Table of volume per atom, elastic constant C11 and elastic constant C12 for elemental crystals

Listed below are 18 elemental crystals and their volume per atom, elastic constant C11 and elastic constant C12, each computed in MACE with MACE-MPA-0.

```
crystal  structure  volume per atom (Å³)  C11 (GPa)  C12 (GPa)
Sr             bcc                  54.1         12      11.78
Li             fcc                  20.0         13      12.69
Ru             bcc                  14.5         16     347.10
Pb             fcc                  31.3         49      36.86
Cd             fcc                  22.6         49      26.03
Ti             bcc                  17.0         71      94.93
Ag             bcc                  18.3         76      81.26
Au             bcc                  18.2        133     142.81
Hf             fcc                  22.2        133      98.57
Ge           Pm-3m                  19.9        150      19.48
Au             fcc                  18.1        151     127.24
Mn             bcc                  11.0        161      91.64
Nb             bcc                  18.2        233     120.24
V              bcc                  13.2        271     142.41
Fe             bcc                  11.9        292     160.55
Pt             fcc                  15.7        293     228.85
Cr             bcc                  11.8        462      71.71
Mo             bcc                  15.6        516     202.81
```

When the crystals are compared in pairs, the one with the larger volume per atom usually has the lower elastic constant C11. A counterexample is Ge, whose volume per atom (19.9 Å³) is larger than that of Ru (14.5 Å³) but whose elastic constant C11 (150 GPa) is higher than the value for Ru (16 GPa).

For Mo and Mn, the tendency is not followed either. Mo is found to have the larger volume per atom of the two (15.6 Å³ and 11.0 Å³, respectively), whereas the elastic constant C11 calculated for Mo (516 GPa) is higher than that calculated for Mn (161 GPa). Of the crystals listed, Sr has the largest volume per atom, 54.1 Å³, and Mn has the smallest volume per atom, 11.0 Å³. For Pt and Mo, the volumes per atom agree closely (15.7 Å³ and 15.6 Å³), while the elastic constant C11 is 293 GPa for the first and 516 GPa for the second.